Films with (001) faces: mean nearest-neighbour distance, electron affinity and band gap

The table below lists the mean nearest-neighbour distance, electron affinity and band gap of 9 films with (001) faces. All values were calculated with PW91 in SIESTA.

```
crystal          crystal structure                     film  mean nearest-neighbour distance (Å)  electron affinity (eV)  band gap (eV)
TiO2(001)                 P4_2/mnm                    4.4 Å                                 1.88                    3.92           1.32
BaO2(001)                   I4/mmm                    6.9 Å                                 1.91                    1.57           2.62
Mg2ZnO3(001)                  Immm                    4.5 Å                                 2.10                    3.21           0.37
GaN(001)                         –   8 Å, Ga at the surface                                 2.11                    4.44           0.16
LuScO3(001)                      –   12 Å, O at the surface                                 2.11                    2.08           3.87
MgO(001)                 rock salt                    6.3 Å                                 2.12                    1.47           3.66
Lu2Sc2SO5(001)                   –   12 Å, S at the surface                                 2.17                    4.05           1.59
Lu2Sc2SeO5(001)                  –  12 Å, Se at the surface                                 2.19                    4.37           0.44
ZnS2(001)                     Pa-3                    9.0 Å                                 2.24                    3.75           1.43
```

The band gap ranges from 0.16 eV for GaN(001) to 3.87 eV for LuScO3(001). The table shows a tendency for the electron affinity to decrease as the band gap increases. The tendency does not hold for Lu2Sc2SO5(001) and Mg2ZnO3(001). Of the two, Lu2Sc2SO5(001) has the larger band gap, at 1.59 eV compared with 0.37 eV. Its electron affinity, however, is larger: 4.05 eV compared with 3.21 eV.